We report here the net spin moment per atom, density, volume per atom and Fermi velocity of 6 crystals that contain chromium, each calculated with PBEsol in VASP.

```
crystal  structure  net moment per atom (μB)  density (g/cm³)  volume per atom (Å³)  mean Fermi velocity (×10⁵ m/s)
TaCrN2          Cm                       0.4             9.88                 10.96                            3.25
TaCrN2      P4/mmm                       0.6            11.20                  9.68                            6.37
CrGaCo2    Heusler                       0.8             8.87                 11.22                            1.31
HfCrC         P3m1                       0.2            10.70                 12.54                            2.05
MnCrAsP       P3m1                       0.9             6.46                 13.68                            2.94
TaCrC2        R-3m                       0.4            10.92                  9.77                            3.54
```

TaCrN2 (P4/mmm) shows the highest density in the set, 11.20 g/cm³, and MnCrAsP the lowest, 6.46 g/cm³. Crystals with a larger volume per atom tend to have a lower density. For HfCrC and TaCrN2 (Cm), the trend does not hold: the volume per atom is 12.54 Å³ for HfCrC and 10.96 Å³ for TaCrN2 (Cm), whereas the density is 10.70 g/cm³ and 9.88 g/cm³, respectively, so the density of HfCrC is higher. Heavier atoms on average (81 u against 65 u) make HfCrC the denser of the two, although its volume per atom is larger than that of TaCrN2 (Cm). This follows from density being the mean atomic mass over the volume per atom. A mean density of 10.67 g/cm³ is found for the 3 crystals that contain tantalum, and one of 8.68 g/cm³ for all others.